Comparing films with (11-20) faces that contain arsenic by surface energy and minimum direct gap

The table below lists the surface energy and minimum direct gap of 10 films with (11-20) faces that contain arsenic, all calculated with PBEsol in SIESTA.

| crystal | crystal structure | film | surface energy (J/m²) | minimum direct gap (eV) |
|---|---|---|---|---|
| Al2AsP(11-20) | R3m | 9.9 Å | 0.93 | 1.1 |
| AlAs(11-20) | wurtzite | 6.0 Å | 0.81 | 1.3 |
| Al2GaAs2P(11-20) | P3m1 | 4.0 Å | 0.71 | 2.0 |
| K2Be2AsP(11-20) | P-6m2 | 3.8 Å | 0.69 | 1.9 |
| Al2GaSbAs2(11-20) | P3m1 | 8.3 Å | 0.66 | 1.2 |
| AlGa2SbAs2(11-20) | P3m1 | 8.2 Å | 0.64 | 1.2 |
| GaAs(11-20) | wurtzite | 8.0 Å | 0.62 | 1.8 |
| Ga3Sb2As(11-20) | P3m1 | 4.2 Å | 0.49 | 1.5 |
| In4As2PN(11-20) | R3m | 8.1 Å | 0.44 | 0.8 |
| CsAsF6(11-20) | R-3 | 11.1 Å | 0.11 | 4.7 |

In this table, the minimum direct gap does not rise or fall in any consistent way with the surface energy.